Using PBEsol as implemented in GPAW, the mean nearest-neighbour distance and work function were computed for 8 films that contain germanium. The table summarizes these values.

<table>
<tr><th>crystal</th><th>crystal structure</th><th>film</th><th>mean nearest-neighbour distance (Å)</th><th>work function (eV)</th></tr>
<tr><td>Y2Al2SiGe(010)</td><td>Amm2</td><td>4.0 Å</td><td>2.674</td><td>3.666</td></tr>
<tr><td>Ni2Ge(010)</td><td>Pnma</td><td>3.8 Å</td><td>2.393</td><td>4.802</td></tr>
<tr><td>HfTa2Ge6(001)</td><td>C222</td><td>13.7 Å</td><td>2.665</td><td>4.324</td></tr>
<tr><td>YCu2Ge2(100)</td><td>I4/mmm</td><td>6.0 Å</td><td>2.506</td><td>4.209</td></tr>
<tr><td>Ta3SiGe5(001)</td><td>C2</td><td>6.7 Å</td><td>2.648</td><td>4.360</td></tr>
<tr><td>Ta5Ge6As4(0001)</td><td>–</td><td>11 Å, As at the surface</td><td>2.636</td><td>4.376</td></tr>
<tr><td>Ge5C3(010)</td><td>Cm</td><td>8.4 Å</td><td>1.872</td><td>4.390</td></tr>
<tr><td>TiGe2(010)</td><td>Immm</td><td>8.8 Å</td><td>2.705</td><td>4.255</td></tr>
</table>

- In general, the work function is smaller where the mean nearest-neighbour distance is larger, with some exceptions.
- A case that does not fit is that of HfTa2Ge6(001) and YCu2Ge2(100). The mean nearest-neighbour distance is 2.665 Å for HfTa2Ge6(001) and 2.506 Å for YCu2Ge2(100), and the work function is 4.324 eV and 4.209 eV, so the crystal with the larger mean nearest-neighbour distance here has the larger work function.
- The values of work function span the interval between Y2Al2SiGe(010), at 3.666 eV, and Ni2Ge(010), at 4.802 eV.